Crystals of space group R3m: computed elastic constant C11 and elastic constant C13

The table lists the elastic constant C11 and elastic constant C13 of 13 crystals of space group R3m, which we calculate with EAM in LAMMPS.

| crystal | C11 (GPa) | C13 (GPa) |
|---|---|---|
| Co2Cu2Ag | 197 | 89.0 |
| Co2Ni2Pt | 279 | 119.9 |
| Ti3Cu7Mo3 | 242 | 87.2 |
| Co2Cu4Pt | 229 | 94.3 |
| CoNi2Cu2 | 269 | 77.0 |
| CoCu2Pt2 | 275 | 118.9 |
| Ta2Co9Mo | 278 | 125.5 |
| FeNi2Pd | 240 | 90.2 |
| AlCu2Pt | 208 | 90.5 |
| AlCu2Ag2 | 169 | 78.9 |
| NiCu2Pt | 224 | 90.3 |
| CoCuPt2 | 299 | 132.3 |
| CoCuAg2 | 193 | 86.6 |

The elastic constant C13 is highest for CoCuPt2, at 132.3 GPa, and lowest for CoNi2Cu2, at 77.0 GPa. In most cases a higher elastic constant C13 comes with a higher elastic constant C11.

A comparison of AlCu2Pt and CoNi2Cu2 runs against this tendency. AlCu2Pt has the higher elastic constant C13 of the two (90.5 GPa against 77.0 GPa), while its elastic constant C11 (208 GPa) is lower than that of CoNi2Cu2 (269 GPa). The mean elastic constant C13 is 105.4 GPa among the 8 crystals that contain cobalt and 87.4 GPa among the others.